Minimum optical phonon frequency, mean nearest-neighbour distance, band gap and lattice parameter b for a set of crystals of space group Pnma that contain bromine

The table below lists the minimum optical phonon frequency, mean nearest-neighbour distance, band gap and lattice parameter b of 7 crystals of space group Pnma that contain bromine, calculated with r2SCAN in the unnamed plane-wave code.

| crystal | min. optical phonon at Γ (cm⁻¹) | mean nearest-neighbour distance (Å) | band gap (eV) | b (Å) |
|---|---|---|---|---|
| BiBrO | 32.44 | 2.4590 | 3.13 | 3.91 |
| CsGeBr3 | -83.45 | 2.8940 | 2.89 | 4.27 |
| CsBaBr3 | 18.19 | 3.2998 | 5.02 | 5.01 |
| CsPbBr3 | 19.14 | 3.1162 | 3.28 | 4.61 |
| CsSrBr3 | 20.34 | 3.1522 | 5.07 | 4.66 |
| BaBr2 | 29.36 | 3.2910 | 4.80 | 4.99 |
| CsSnBr3 | -42.70 | 3.0181 | 2.84 | 4.50 |

Of the crystals in the table, CsBaBr3 has the largest lattice parameter b (5.01 Å) and BiBrO the smallest (3.91 Å). The ordering of the crystals by mean nearest-neighbour distance coincides with their ordering by lattice parameter b, without exception. In the sequence CsGeBr3 4.27 Å, CsSnBr3 4.50 Å, CsPbBr3 4.61 Å, where only one element changes down a group, each step brings a rise in the lattice parameter b.

The table lists the computed phonon frequencies. A negative value corresponds to an imaginary frequency, and from this it follows that the structure is not stable in this arrangement.